For 7 point defects in crystals that contain titanium, the distance to the site's neighbours, change in volume per atom and substitution energy were calculated with PBE+D3(BJ), using VASP 6.6.1, and the results are collected in the table.

| crystal | crystal structure | defect | mean distance to neighbours (Å) | change in volume (%) | substitution energy (eV) |
|---|---|---|---|---|---|
| Ti2CO2 | I-4m2 | N-doped, cell of 25 atoms | 2.01 | -2.3 | -2.73 |
| TiVS4 | P-3m1 | Al-doped, −2.4% biaxial strain in the (0001) plane, cell of 24 atoms | 2.35 | 0.5 | 0.96 |
| TiS2 | CdI2 type | P-doped, +1.5% biaxial strain in the (0001) plane, cell of 27 atoms | 2.45 | -1.1 | 2.00 |
| Ti3Te4Se2 | P3m1 | Cl-doped, cell of 36 atoms | 2.53 | 0.2 | -0.47 |
| TiSn3Se4S4 | P3m1 | Al-doped, cell of 36 atoms | 2.56 | -2.4 | -0.71 |
| TiPd2Te4Se2 | P3m1 | Cl-doped, cell of 36 atoms | 2.56 | -0.3 | -0.74 |
| HfTiSe3S | P3m1 | Sb-doped, cell of 24 atoms | 2.81 | 0.3 | 1.80 |

In these data the distance to the site's neighbours does not follow the substitution energy in any evident way. Of all crystals in the table, Sb-doped HfTiSe3S has the largest distance to the site's neighbours, at 2.81 Å, and N-doped Ti2CO2 the smallest, at 2.01 Å. If only the 4 crystals that contain selenium are taken, the mean distance to the site's neighbours is 2.62 Å. For the crystals that remain it is 2.27 Å.

The energies listed are for neutral defects, where atoms are exchanged with the pure elements.